Calculated effective electron mass, minimum direct gap, density and volume per atom of crystals that contain oxygen

For each of 10 crystals that contain oxygen, the table gives the effective electron mass, minimum direct gap, density and volume per atom as calculated with vdW-DF3-opt1 in Quantum ESPRESSO.

| crystal | structure | electron mass (mₑ) | minimum direct gap (eV) | density (g/cm³) | volume per atom (Å³) |
|---|---|---|---|---|---|
| Ba3ZrSn2O9 | P-3m1 | 0.32 | 2.831 | 6.816 | 14.4 |
| Ba3HfSn2O9 | P-3m1 | 0.29 | 2.664 | 7.544 | 14.3 |
| SrPtTeO6 | P312 | 0.73 | 2.307 | 6.583 | 14.2 |
| Nb2O5 | C2/m | 0.60 | 2.853 | 4.511 | 14.0 |
| WO3 | P4/ncc | 0.28 | 1.177 | 7.176 | 13.4 |
| HfO2 | Pbca | 0.92 | 4.360 | 8.963 | 13.0 |
| SnO2 | Pbca | 0.18 | 1.112 | 6.508 | 12.8 |
| ScGaIn2O6 | P-6m2 | 0.24 | 1.938 | 5.989 | 12.2 |
| AlGaIn2O6 | P-6m2 | 0.23 | 2.069 | 6.205 | 11.3 |
| GeO2 | Pbca | 0.22 | 1.811 | 5.867 | 9.9 |

The table shows a broad positive relation between minimum direct gap and effective electron mass: a larger minimum direct gap usually accompanies a larger effective electron mass. An exception is Ba3ZrSn2O9: its minimum direct gap is larger than that of SrPtTeO6 (2.831 eV against 2.307 eV), yet its effective electron mass is smaller (0.32 mₑ against 0.73 mₑ). No crystal in the table exceeds HfO2 in effective electron mass (0.92 mₑ), and none falls below SnO2 (0.18 mₑ).